## Project table of crystals of space group P3m1 with densities of states near the Fermi level

For this entry we calculated the densities of states near the Fermi level of 15 crystals of space group P3m1, using PW91 as implemented in SIESTA. Keep in mind that the geometries were taken from a PBEsol relaxation done beforehand. The mean atomic mass is not a calculated result. It follows directly from the formula.

| crystal | mean atomic mass (u) | DOS within 0.2 eV of the Fermi level (states/eV per atom) |
|---|---|---|
| GaInAsN | 68.4 | 0.12 |
| TaCo2Cu | 90.6 | 0.95 |
| PtTeSe | 133.9 | 0.33 |
| HfWCN | 97.1 | 0.36 |
| AlIn5Pt3 | 131.8 | 0.37 |
| ZrV2CN2 | 38.9 | 0.61 |
| Ge5Sn3 | 89.9 | 0.12 |
| Si2GeC | 35.2 | 0.14 |
| TaNbN | 96.0 | 0.38 |
| TaW2MoN4 | 87.6 | 0.71 |
| Ga2CO | 41.9 | 0.12 |
| TaWMoP3 | 92.3 | 0.45 |
| In2NiAgPd | 100.5 | 0.51 |
| Ga2AsN | 57.1 | 0.14 |
| HfWC | 124.8 | 0.35 |

Knowing the mean atomic mass of a crystal here does not tell you much about its density of states near the Fermi level. If we take only the 4 crystals that contain tantalum, the density of states near the Fermi level averages 0.62 states/eV per atom. Over the remaining crystals it averages 0.29 states/eV per atom.